## A table of elastic constant C44 and longitudinal speed of sound for crystals that contain zinc

The table below lists elastic constant C44 and longitudinal speed of sound for 11 crystals that contain zinc. All values were calculated with PET-MAD-S 1.6 in UPET 0.3.1.

```
crystal       structure  C44 (GPa)  longitudinal speed of sound (km/s)
LiZnPTe4            I-4         16                               2.821
Zn2Cu3             R-3m         10                               4.043
ZnCdSn2As4          I-4         37                               4.069
Zn5Hg3SeS7         P3m1         20                               4.074
LaZn3Si2         P6/mmm         21                               4.539
Mg3ZnSe4          P-43m         29                               4.573
MgZn2CdSe2S2      P-42m         33                               4.595
Ti3Zn2W          P4/mmm         67                               4.811
MgZn2SeS2         I-4m2         38                               5.175
Mg3Zn3SeS5         P3m1         21                               5.467
Zn2GaPN4            I-4        156                               7.680
```

Crystals with a higher elastic constant C44 tend to have a higher longitudinal speed of sound as well. An exception appears for ZnCdSn2As4 and Mg3Zn3SeS5, where ZnCdSn2As4 has the higher elastic constant C44 (37 GPa against 21 GPa) but a lower longitudinal speed of sound (4.069 km/s against 5.467 km/s). At the two ends of the longitudinal speed of sound range sit Zn2GaPN4, with 7.680 km/s, and LiZnPTe4, with 2.821 km/s.